# Elastic constant C44 and volume per atom in crystals of three elements, calculated values

Listed below are 11 crystals of three elements with their elastic constant C44 and volume per atom, all calculated in VASP with PBEsol.

```
crystal	C44 (GPa)	volume per atom (Å³)
InBN2 (I-42d)	173.4	9.558
MgSb2O6 (P-42_1m)	75.4	11.662
Al2NiCu (P-6m2)	81.5	12.738
ScGaCu2 (Heusler)	64.9	14.198
CeRh3B (Pm-3m)	44.5	14.584
NaS3N (R-3c)	8.0	18.306
HfInAg2 (Heusler)	69.7	18.503
GdAuSn (half-Heusler)	42.7	24.881
Zn4Te3Se (P3m1)	20.0	26.562
ZnHg2Te3 (P3m1)	14.7	32.340
LiS3I (P6_3)	1.1	33.334
```

As a rule, the elastic constant C44 is lower where the volume per atom is larger, with some exceptions. Compared with CeRh3B, HfInAg2 has the larger volume per atom (18.503 Å³ against 14.584 Å³) and still the higher elastic constant C44 (69.7 GPa against 44.5 GPa).